Band gap, effective hole mass and volume per atom of crystals of space group Cm that contain phosphorus

The table lists the band gap, effective hole mass and volume per atom of 14 crystals of space group Cm that contain phosphorus, calculated with PBE in CP2K.

```
crystal      band gap (eV)  hole mass (mₑ)  volume per atom (Å³)
AlIn2AsP2              0.8            0.17                25.550
Al4SbAs2P              1.0            0.24                24.467
Al6SbAs3P2             1.1            0.28                23.693
Al2Ga6As7P             0.5            0.11                23.494
Al5Ga3As7P             1.2            0.18                23.377
Al8As7P                1.6            0.24                23.251
AlGa3In2P6             1.0            0.25                22.727
Al5InAs2P4             1.8            0.35                22.665
Ga3InP4                0.9            0.17                22.387
Al3Ga2As2P3            1.4            0.36                22.036
Al2Ga3InP6             1.4            0.24                21.834
Al3AsP2                1.9            0.38                21.776
Al5AsP3N               0.3            0.40                18.870
Ga2B3P2N3              1.2            0.36                10.552
```

Crystals with a larger effective hole mass mostly have a smaller volume per atom. Al6SbAs3P2 departs from this pattern relative to Ga3InP4. Its effective hole mass is larger, 0.28 mₑ against 0.17 mₑ, while its volume per atom is larger, 23.693 Å³ against 22.387 Å³. Splitting the table gives a mean volume per atom of 22.918 Å³ for the 10 crystals that contain arsenic and 19.375 Å³ for all others.

Measured band gaps are usually larger than those calculated with PBE.